This table holds calculated volume per atom and density for 7 crystals that contain ruthenium. The calculations used r2SCAN and were run in VASP.

```
crystal     structure  volume per atom (Å³)  density (g/cm³)
Ir5Ru3           Amm2                  14.0           18.710
Pt5Rh2Ru7        P3m1                  14.2           15.722
Ta2CrRuN2        P4mm                  11.5           13.060
HfRuN              Pm                  13.3           12.242
Ru2SiGe       Heusler                  13.1            9.626
Ni2PtRuSi4         Pm                  13.2            8.280
RuO2           rutile                  10.4            7.064
```

Crystals with a larger volume per atom mostly have a higher density as well. An exception: Ni2PtRuSi4 has a larger volume per atom than Ta2CrRuN2 (13.2 Å³ against 11.5 Å³), yet its density of 8.280 g/cm³ is lower than the 13.060 g/cm³ of Ta2CrRuN2. The relation used here is simple. Density is the mean atomic mass in u divided by the volume per atom in Å³, times 1.6605 for g/cm³. For Pt5Rh2Ru7 the volume per atom is 14.2 Å³, the largest value here. For RuO2 it is 10.4 Å³, the smallest value.